Elastic constant C13, elastic constant C11, elastic constant C33 and volume per atom of crystals of four elements

For 16 crystals of four elements, the table gives the elastic constant C13, elastic constant C11, elastic constant C33 and volume per atom that PET-OMat-S calculations in UPET yield.

\begin{tabular}{lrrrrr}
\hline
crystal & structure & C13 (GPa) & C11 (GPa) & C33 (GPa) & volume per atom (Å³) \\
\hline
HfTiMoN3 & P3m1 & 233.56 & 324 & 356.9 & 10.530 \\
HfMo2CN2 & P3m1 & 216.28 & 455 & 381.4 & 10.834 \\
TaIrRuGe & P4mm & 163.15 & 388 & 382.5 & 15.094 \\
CoIrRuSi6 & I4mm & 160.43 & 206 & 201.7 & 14.585 \\
HfVWC2 & R3m & 151.54 & 419 & 429.2 & 12.115 \\
NbCr2WN2 & P4mm & 145.97 & 483 & 504.4 & 11.041 \\
TiTaAlRu & P4mm & 129.64 & 298 & 159.7 & 16.005 \\
LaZnFeO4 & R3m & 111.21 & 169 & 172.6 & 14.131 \\
Al4Ni3Cu2Ir & P3m1 & 84.77 & 206 & 271.8 & 13.917 \\
AlFe6AsN2 & I-42m & 77.88 & 237 & 247.9 & 10.660 \\
CaCoNiGe2 & I-4m2 & 76.11 & 138 & 134.3 & 16.551 \\
Be3CdSe2S2 & R3m & 38.33 & 109 & 170.3 & 18.437 \\
Hg6TeSeS4 & P3m1 & 28.55 & 62 & 79.2 & 29.186 \\
Mg3HgTe3Se & R3m & 22.46 & 58 & 59.5 & 33.204 \\
MgCd3Hg3Te7 & R3m & 20.38 & 55 & 58.2 & 36.353 \\
MgCdAsCl & P3m1 & 16.26 & 48 & 41.2 & 29.289 \\
\hline
\end{tabular}

In most cases, a crystal with a larger volume per atom shows a lower elastic constant C33. Compare TaIrRuGe with AlFe6AsN2: the volume per atom is 15.094 Å³ for TaIrRuGe and 10.660 Å³ for AlFe6AsN2, while the elastic constant C33 is 382.5 GPa and 247.9 GPa. So the crystal with the larger volume per atom here has the higher elastic constant C33. Splitting the table, we find a mean volume per atom of 32.949 Å³ for the 3 crystals that contain magnesium and of 14.853 Å³ for all others. The volume per atom ranges from 10.530 Å³ for HfTiMoN3 to 36.353 Å³ for MgCd3Hg3Te7.